The table below lists the elastic constant C13 and Poisson's ratio of 12 crystals that contain platinum, which I calculated with EAM in LAMMPS 22 Jul 2025.

| crystal | C13 (GPa) | Poisson's ratio |
|---|---|---|
| Fe3Co4Pt (P4/mmm) | 194 | 0.341 |
| FeCo2Ni4Pt (P-4m2) | 164 | 0.342 |
| Ni4PdPt2 (R3m) | 119 | 0.351 |
| Fe3NiPdPt (P3m1) | 134 | 0.358 |
| CuAgPt2 (P4/mmm) | 188 | 0.360 |
| Co5Ni2Pt3 (P3m1) | 138 | 0.360 |
| Ag3Pt (P6_3/mmc) | 88 | 0.360 |
| Cu4Pt (R-3m) | 90 | 0.365 |
| Co3Pd3Pt2 (P4mm) | 204 | 0.371 |
| CoNi2Pt3 (P4/mmm) | 200 | 0.376 |
| Fe2NiPt (R-3m) | 96 | 0.377 |
| CoPt (WC type) | 188 | 0.386 |

In this table the elastic constant C13 and the Poisson's ratio showed no clear relation. Co3Pd3Pt2 had the highest elastic constant C13 in the table (204 GPa), and Ag3Pt had the lowest elastic constant C13 (88 GPa).